## Crystals of two elements: cohesive energies

For 7 crystals of two elements we calculated the cohesive energies with Hartree-Fock in VASP 6.6.1. The values are set out in the following table. The crystal structures were relaxed beforehand with r2SCAN+D3(BJ). Mean atomic mass is included for reference. It is set by the formula and is not a calculated quantity.

```
crystal  structure  mean atomic mass (u)  cohesive energy (eV/atom)
SiSe2    CdI2 type                 62.01                        1.6
InS            R3m                 73.44                        2.0
SiS2     CdI2 type                 30.74                        2.2
SiS2      P4_2/nmc                 30.74                        2.5
GeO2     CdI2 type                 34.88                        2.6
SiS2          Ibam                 30.74                        2.7
CO2         rutile                 14.67                        3.5
```

A higher cohesive energy tends to go with a lower mean atomic mass, although not in every case. GeO2 and SiS2 (CdI2 type) are an exception: the cohesive energy of GeO2 is higher (2.6 eV/atom against 2.2 eV/atom), but its mean atomic mass of 34.88 u is higher than that of SiS2 (CdI2 type) (30.74 u).